**Crystals that contain sodium: mean nearest-neighbour distance, band gap and density**

None of the values in this table are measured. The mean nearest-neighbour distance, band gap and density of these 10 crystals that contain sodium come from LDA calculations carried out in SIESTA 5.4.2. Do not confuse the mean atomic mass with the calculated values. It is taken from the formula. Band gaps calculated with LDA are usually smaller than measured ones.

```json
[
  {"crystal": "NaBi2", "structure": "cubic Laves", "mean atomic mass (u)": 147.0, "mean nearest-neighbour distance (Å)": 3.4652, "band gap (eV)": 0.0, "density (g/cm³)": 7.4},
  {"crystal": "NaLiTe2", "structure": "P6_3/mmc", "mean atomic mass (u)": 71.3, "mean nearest-neighbour distance (Å)": 2.9863, "band gap (eV)": 0.0, "density (g/cm³)": 4.5},
  {"crystal": "RbNaS", "structure": "P4/nmm", "mean atomic mass (u)": 46.8, "mean nearest-neighbour distance (Å)": 2.9297, "band gap (eV)": 2.4, "density (g/cm³)": 3.0},
  {"crystal": "NaYS2", "structure": "R-3m", "mean atomic mass (u)": 44.0, "mean nearest-neighbour distance (Å)": 2.7350, "band gap (eV)": 2.0, "density (g/cm³)": 3.4},
  {"crystal": "Na5LiSe6", "structure": "P-62m", "mean atomic mass (u)": 49.6, "mean nearest-neighbour distance (Å)": 2.7180, "band gap (eV)": 0.0, "density (g/cm³)": 3.5},
  {"crystal": "Na3SbSe4", "structure": "I-43m", "mean atomic mass (u)": 63.3, "mean nearest-neighbour distance (Å)": 2.7096, "band gap (eV)": 0.5, "density (g/cm³)": 4.3},
  {"crystal": "NaLiS", "structure": "half-Heusler", "mean atomic mass (u)": 20.7, "mean nearest-neighbour distance (Å)": 2.6355, "band gap (eV)": 3.2, "density (g/cm³)": 1.8},
  {"crystal": "NaBiF4", "structure": "R-3m", "mean atomic mass (u)": 51.3, "mean nearest-neighbour distance (Å)": 2.3179, "band gap (eV)": 4.3, "density (g/cm³)": 6.0},
  {"crystal": "Na3LiO2", "structure": "Pn-3m", "mean atomic mass (u)": 18.0, "mean nearest-neighbour distance (Å)": 2.2828, "band gap (eV)": 2.6, "density (g/cm³)": 2.4},
  {"crystal": "NaPN2", "structure": "I-42d", "mean atomic mass (u)": 20.5, "mean nearest-neighbour distance (Å)": 1.8242, "band gap (eV)": 4.5, "density (g/cm³)": 3.2}
]
```

Compare mean nearest-neighbour distance and band gap and you find that the larger the mean nearest-neighbour distance, the smaller the band gap, in most but not all cases. RbNaS and Na5LiSe6 run against this: RbNaS has the larger mean nearest-neighbour distance (2.9297 Å against 2.7180 Å), yet its band gap is larger (2.4 eV against 0.0 eV).